**Crystals that contain copper, calculated mean nearest-neighbour distance and density**

We ran PET-OMat-S calculations in UPET 0.3.1 for 15 crystals that contain copper. The table shows the resulting mean nearest-neighbour distance and density.

```
crystal                mean nearest-neighbour distance (Å)  density (g/cm³)
Al3Cu2 (R-3m)                                       2.5826              4.9
CuBiS2 (R-3m)                                       2.6587              7.0
TaCu (P4/mmm)                                       2.7502             13.5
NiCu5 (P4/mmm)                                      2.5243              9.0
Cd2Co3Cu3N2 (P-4m2)                                 2.1029              8.7
FeCu6GeS8 (F-43m)                                   2.2415              4.4
MgCu2 (cubic Laves)                                 2.6226              5.8
Ni3Cu (Pmmm)                                        2.4705              9.1
Ti2AlCu (Pmmm)                                      2.6152              5.1
GaCoCu2 (Heusler)                                   2.5047              8.8
MgTiCu2 (P4/mmm)                                    2.6631              5.5
TaCu (CsCl type)                                    2.6972             13.4
CdCuSb (half-Heusler)                               2.7583              7.7
CoNi2Cu2 (R-3m)                                     2.4802              9.0
CoCuAuPt (Pmm2)                                     2.6362             15.0
```

Sorting by density does not bring any clear order into the mean nearest-neighbour distance. The mean nearest-neighbour distance ranges from 2.1029 Å for Cd2Co3Cu3N2 to 2.7583 Å for CdCuSb.

Not every crystal here is known to be makeable. Calculations like these cannot settle that. Some exist only on paper.